Films with (110) faces: calculated work function and net spin moment per atom

Each row of the table below is one of 7 films with (110) faces. The columns give the work function and net spin moment per atom, which we calculated with PBE in GPAW.

| crystal | crystal structure | film | work function (eV) | net moment per atom (μB) |
|---|---|---|---|---|
| FeCo(110) | – | 12 Å, Fe at the surface | 4.85 | 2.252 |
| Fe(110) | – | 10 Å, Fe at the surface | 4.83 | 2.366 |
| FeRh(110) | CsCl type | 4.3 Å | 4.68 | 2.158 |
| CoAu(110) | P4/mmm | 3.9 Å | 4.38 | 1.025 |
| MnNi2Ge(110) | Heusler | 4.1 Å | 4.30 | 1.180 |
| Li2TiAg3(110) | – | 13 Å, Ti at the surface | 4.03 | 0.103 |
| Ti2Cu5Au3(110) | – | 10 Å, Ti at the surface | 3.98 | 0.100 |

The largest net spin moment per atom in the table belonged to Fe(110), with 2.366 μB, and the smallest to Ti2Cu5Au3(110), with 0.100 μB. The net spin moment per atom and the work function tended to move together. Crystals whose net spin moment per atom was larger mostly had a work function that was larger.

The trend did not hold for every pair. Fe(110) had the larger net spin moment per atom (2.366 μB against 2.252 μB), yet its work function (4.83 eV) was smaller than that of FeCo(110) (4.85 eV). It was also useful to average by group. For the 3 crystals that contain iron, the mean net spin moment per atom came to 2.259 μB, compared with 0.602 μB for the remaining crystals.